### Density of states near the Fermi level and work function for a set of films with (100) faces

For each of 9 films with (100) faces, the table gives density of states near the Fermi level and work function. Values are results of revPBE calculations carried out with GPAW 26.7.0. The calculations were performed on structures previously relaxed with PBEsol.

| crystal | crystal structure | film | DOS within 0.2 eV of the Fermi level (states/eV per atom) | work function (eV) |
|---|---|---|---|---|
| TiPtSi2(100) | Pmn2_1 | 8.1 Å | 0.5 | 4.3 |
| TaNbAsP(100) | Imm2 | 8.4 Å | 0.6 | 4.6 |
| In6Sn(100) | C2/m | 11.2 Å | 0.6 | 3.8 |
| TaPtSi2(100) | Pmn2_1 | 5.2 Å | 0.5 | 4.6 |
| ZrNiSi2(100) | Pmn2_1 | 7.7 Å | 0.3 | 3.9 |
| ZrWTe8(100) | P422 | 19.4 Å | 0.5 | 4.6 |
| InPt2As(100) | Pmn2_1 | 7.4 Å | 0.4 | 4.4 |
| Co3Cu(100) | I4/mmm | 3.5 Å | 1.2 | 3.6 |
| ZrCo2Si2(100) | I4/mmm | 7.4 Å | 1.0 | 4.4 |

Within this set, the work function does not follow the density of states near the Fermi level in any evident way. At the upper end of the density of states near the Fermi level range is Co3Cu(100) with 1.2 states/eV per atom. At the lower end is ZrNiSi2(100) with 0.3 states/eV per atom.